Worked example: mean nearest-neighbour distance and density of crystals that contain yttrium

The mean nearest-neighbour distance and density of 18 crystals that contain yttrium were calculated with PET-OMat-S. The program was UPET. The results are in the table. The mean atomic mass was worked out from the formula. It is not a result of the calculations.

<table>
<tr><th>crystal</th><th>mean nearest-neighbour distance (Å)</th><th>density (g/cm³)</th><th>mean atomic mass (u)</th></tr>
<tr><td>YAl4GaN6 (Cm)</td><td>1.93</td><td>4.060</td><td>29</td></tr>
<tr><td>LaYAl2O6 (Imm2)</td><td>2.00</td><td>5.807</td><td>38</td></tr>
<tr><td>YGa4InN6 (P3m1)</td><td>2.01</td><td>5.794</td><td>47</td></tr>
<tr><td>Y2AlN3 (R3)</td><td>2.05</td><td>4.448</td><td>41</td></tr>
<tr><td>LaYGa2O6 (P4/mmm)</td><td>2.09</td><td>6.605</td><td>46</td></tr>
<tr><td>YAlGaN3 (Imm2)</td><td>2.10</td><td>5.647</td><td>38</td></tr>
<tr><td>Y3TaO7 (Cmcm)</td><td>2.10</td><td>6.294</td><td>51</td></tr>
<tr><td>YAl2N3 (P-3m1)</td><td>2.15</td><td>4.883</td><td>31</td></tr>
<tr><td>LuYGaN3 (Imm2)</td><td>2.27</td><td>8.098</td><td>63</td></tr>
<tr><td>Y2Sc4AlN7 (R3m)</td><td>2.27</td><td>4.779</td><td>34</td></tr>
<tr><td>YGaIn2N4 (Pmm2)</td><td>2.28</td><td>7.197</td><td>56</td></tr>
<tr><td>Y2GaInN4 (R-3m)</td><td>2.34</td><td>6.659</td><td>52</td></tr>
<tr><td>YHfCo11 (Imm2)</td><td>2.41</td><td>9.178</td><td>70</td></tr>
<tr><td>TbYAl4 (P6/mmm)</td><td>2.82</td><td>4.682</td><td>59</td></tr>
<tr><td>KYS2 (R-3m)</td><td>2.88</td><td>3.046</td><td>48</td></tr>
<tr><td>YMgAl (P-62m)</td><td>2.95</td><td>3.310</td><td>47</td></tr>
<tr><td>YScGe (I4/mmm)</td><td>2.96</td><td>4.879</td><td>69</td></tr>
<tr><td>YPbBi2 (P4/mmm)</td><td>3.43</td><td>9.765</td><td>179</td></tr>
</table>

The mean nearest-neighbour distance ranges from 1.93 Å for YAl4GaN6 to 3.43 Å for YPbBi2. There is a trend. A higher mean atomic mass tends to go with a larger mean nearest-neighbour distance. LuYGaN3 has a higher mean atomic mass than YMgAl (63 u against 47 u). Yet its mean nearest-neighbour distance is smaller: 2.27 Å against 2.95 Å. A calculation like this does not show that a crystal can be made. Some of these crystals exist only on paper.